The table below lists the calculated minimum optical phonon frequency, product of resistivity and mean free path, maximum zone-centre phonon frequency without LO shift and mean nearest-neighbour distance of 11 crystals that contain ruthenium. All values were obtained with PBE in VASP.

```
crystal   structure  min. optical phonon at Γ (cm⁻¹)  resistivity × mean free path (×10⁻¹⁶ Ω m²)  max. phonon at Γ, no LO shift (cm⁻¹)  mean nearest-neighbour distance (Å)
IrRu        WC type                            161.5                                        5.05                                   217                               2.6905
RuWMo2      Heusler                            −65.0                                        5.10                                   168                               2.7214
PtRu4        I4/mmm                             96.1                                        5.55                                   232                               2.6337
TaPtRu2     Heusler                            101.0                                        7.75                                   128                               2.7161
TaNb2Ru3     P4/mmm                            −80.1                                        7.86                                   206                               2.7256
AlCoAgRu      F-43m                            140.4                                        9.57                                   266                               2.6369
TiNbRu2     Heusler                            171.1                                        9.74                                   210                               2.7086
Al4CuRu        I422                            141.6                                        9.78                                   352                               2.5658
Al2CoRu      P4/mmm                            174.4                                        9.97                                   371                               2.5297
Ru2SiGe      P4/mmm                            126.8                                       15.19                                   268                               2.5867
TiAgRuW        P4mm                            108.7                                       15.39                                   250                               2.6922
```

The product of resistivity and mean free path ranges from 5.05 ×10⁻¹⁶ Ω m² for IrRu to 15.39 ×10⁻¹⁶ Ω m² for TiAgRuW. A higher maximum zone-centre phonon frequency without LO shift usually goes along with a larger product of resistivity and mean free path, although the pattern is not strict. The trend fails for IrRu against TaPtRu2: IrRu leads in maximum zone-centre phonon frequency without LO shift (217 cm⁻¹ against 128 cm⁻¹), but its product of resistivity and mean free path is smaller (5.05 ×10⁻¹⁶ Ω m² against 7.75 ×10⁻¹⁶ Ω m²). In the table of phonon frequencies, a negative value stands for an imaginary frequency. Its presence means that the structure is not stable in this form.